For 16 crystals with the rutile structure, we calculated the minimum direct gap and lattice parameter a. The calculations used PBEsol and were carried out in VASP. The calculations did not produce the mean atomic mass. It follows from the formula of each crystal.

| crystal | mean atomic mass (u) | minimum direct gap (eV) | a (Å) |
|---|---|---|---|
| BeH2 | 3.68 | 4.292 | 3.81 |
| MgC2 | 16.11 | 2.731 | 3.92 |
| Li2O | 9.96 | 3.481 | 4.29 |
| TiO2 | 26.62 | 1.831 | 4.59 |
| CoF2 | 32.31 | 0.313 | 4.61 |
| MnF2 | 30.98 | 2.135 | 4.85 |
| CaF2 | 26.02 | 6.793 | 5.16 |
| Na2O | 20.66 | 1.021 | 5.22 |
| MgCl2 | 31.74 | 4.575 | 5.91 |
| HfS2 | 80.87 | 0.275 | 6.02 |
| K2O | 31.40 | 0.676 | 6.05 |
| MgBr2 | 61.37 | 3.104 | 6.34 |
| CaCl2 | 36.99 | 5.262 | 6.35 |
| Rb2O | 62.31 | 0.355 | 6.43 |
| CaBr2 | 66.63 | 4.354 | 6.74 |
| CaI2 | 97.96 | 3.223 | 7.32 |

Look down the table, and a pattern appears. A larger lattice parameter a generally goes with a higher mean atomic mass. Compare Na2O with CoF2. The lattice parameter a is 5.22 Å for Na2O and 4.61 Å for CoF2. The mean atomic mass is 20.66 u for Na2O and 32.31 u for CoF2. So Na2O has the larger lattice parameter a but the lower mean atomic mass. The lattice parameter a is largest for CaI2 (7.32 Å) and smallest for BeH2 (3.81 Å). Take HfS2 and K2O. Their lattice parameter a is almost equal, at 6.02 Å and 6.05 Å. Yet the mean atomic mass is 80.87 u for one and 31.40 u for the other. In CaF2 5.16 Å, CaCl2 6.35 Å, CaBr2 6.74 Å, CaI2 7.32 Å, a single element moves down its group. The lattice parameter a climbs steadily along the way.